## Point defects in crystals that contain germanium, with calculated outward shift of the neighbours, maximum shift of a host atom and defect formation energy

The outward shift of the neighbours, maximum shift of a host atom and defect formation energy listed here for 16 point defects in crystals that contain germanium are calculated values. We obtained them with SevenNet-0 in SevenNet 0.13.0.

```
crystal     crystal structure                                                                          defect  mean outward shift of neighbours (Å)  max. shift of a host atom (Å)  defect formation energy (eV)
SiGeSn2                 P-4m2    Si-on-Ge antisite, +0.5% biaxial strain in the (001) plane, cell of 32 atoms                                 −0.06                          0.060                         0.262
Si2GeSn3                 P3m1                              Ge-on-Si antisite (next to 4 Sn), cell of 24 atoms                                  0.06                          0.061                        −0.271
Si4GeSn                C222_1                     Ge-on-Si antisite (next to 2 Ge and 2 Sn), cell of 24 atoms                                  0.05                          0.065                        −0.091
Si3Ge3N8                 R-3m                                             Si-on-Ge antisite, cell of 28 atoms                                 −0.07                          0.072                        −2.369
Si5GeN8                   I-4                                      N vacancy (next to 3 Si), cell of 27 atoms                                 −0.08                          0.116                         5.032
GeSnO4                 P2_1/c                                             Ge-on-Sn antisite, cell of 24 atoms                                 −0.11                          0.127                         0.949
W4Si5Ge3                   Pm                                Si-on-W antisite (site 1 of 4), cell of 24 atoms                                  0.04                          0.131                         1.847
SiGe4Sn3                   Cm  Sn-on-Si antisite, −0.5% biaxial strain in the (11-20) plane, cell of 32 atoms                                  0.17                          0.207                        −0.068
Mg4SiGeO8                P3m1                                       O vacancy (site 3 of 4), cell of 27 atoms                                 −0.21                          0.214                         4.491
Si3Ge                      R3                                      Si vacancy (site 3 of 5), cell of 23 atoms                                 −0.20                          0.225                         2.370
Ge                   P6_3/mmc          Ge vacancy, +1.5% biaxial strain in the (0001) plane, cell of 35 atoms                                 −0.32                          0.325                         1.085
Si2Ge3C                  P3m1                                              Ge-on-C antisite, cell of 54 atoms                                  0.31                          0.351                        −1.794
GeSn                    P-3m1                                     Sn vacancy (next to 4 Ge), cell of 31 atoms                                 −0.34                          0.444                         1.485
Ge3Sn                  P6_3mc                                                    Sn vacancy, cell of 31 atoms                                 −0.41                          0.445                         1.150
Si3Ge2SnC2               P3m1                                      Ge vacancy (site 2 of 2), cell of 31 atoms                                 −0.38                          0.468                         0.435
Ge7Sn                    Amm2                                      Ge vacancy (site 3 of 5), cell of 31 atoms                                 −0.61                          2.114                         0.608
```

The outward shift of the neighbours and the maximum shift of a host atom mostly move in opposite directions: a larger outward shift of the neighbours usually comes with a smaller maximum shift of a host atom. Compare the Ge-on-C antisite in Si2Ge3C with the N vacancy in Si5GeN8. Although the Ge-on-C antisite in Si2Ge3C has the larger outward shift of the neighbours (0.31 Å, against −0.08 Å), its maximum shift of a host atom of 0.351 Å is larger than the 0.116 Å of the N vacancy in Si5GeN8. The same happens for the Sn-on-Si antisite in SiGe4Sn3 and the Si-on-Ge antisite in SiGeSn2. Although the Sn-on-Si antisite in SiGe4Sn3 has a larger outward shift of the neighbours (0.17 Å, against −0.06 Å for the Si-on-Ge antisite in SiGeSn2), its maximum shift of a host atom is larger, at 0.207 Å compared with 0.060 Å. All defects are neutral, and their energies refer to atoms exchanged with the pure elements.